Formation energy and density of states near the Fermi level of crystals of space group I4/m

For 12 crystals of space group I4/m, formation energy and density of states near the Fermi level were calculated with PBE, using VASP 6.6.1. The results are tabulated below.

| crystal | formation energy (eV/atom) | DOS within 0.2 eV of the Fermi level (states/eV per atom) |
|---|---|---|
| W4Mo | −0.003 | 0.485 |
| ZnCu4 | −0.050 | 0.290 |
| Ni4W | −0.109 | 0.945 |
| Al4Ni | −0.183 | 0.408 |
| Nb5CN4 | −0.953 | 0.388 |
| CaMnS3 | −1.031 | 0.222 |
| Nb4N5 | −1.095 | 0.214 |
| Na4PtO4 | −1.182 | 1.057 |
| Sr2TiMoS6 | −1.297 | 0.452 |
| Ca2VAsO6 | −2.260 | 0.412 |
| Sr2NbRuO6 | −2.452 | 0.338 |
| Sr2TiNbO6 | −3.036 | 0.226 |

No clear link between formation energy and density of states near the Fermi level appears in these data. The highest formation energy in the table belongs to W4Mo (−0.003 eV/atom), the lowest to Sr2TiNbO6 (−3.036 eV/atom).